**Calculated ionisation energy and electron affinity of films with (001) faces**

In the table, 6 films with (001) faces are listed together with their ionisation energy and electron affinity, obtained from LDA calculations performed in GPAW. Prior to these calculations, the structures had been relaxed using HSE06.

| crystal | crystal structure | film | ionisation energy (eV) | electron affinity (eV) |
|---|---|---|---|---|
| ZnMoO4(001) | P2/c | 7.3 Å | 7.778 | 5.58 |
| AlSiP3(001) | Pnma | 9.1 Å | 5.324 | 5.10 |
| Bi2SO2(001) | Pnnm | 5.7 Å | 4.946 | 4.88 |
| NbGaO4(001) | P2/c | 12.4 Å | 7.156 | 4.51 |
| Li9BiSb2(001) | Immm | 6.9 Å | 4.176 | 3.70 |
| Ba2SrS3(001) | Immm | 13.2 Å | 4.000 | 2.12 |

In general, the electron affinity is larger where the ionisation energy is higher. This does not hold for NbGaO4(001) compared with AlSiP3(001). With a higher ionisation energy, 7.156 eV versus 5.324 eV, NbGaO4(001) nonetheless has a smaller electron affinity, 4.51 eV versus 5.10 eV. The electron affinities range from 2.12 eV for Ba2SrS3(001) to 5.58 eV for ZnMoO4(001). For the subset of 3 crystals that contain oxygen, the average electron affinity amounts to 4.99 eV, whereas the other crystals average 3.64 eV.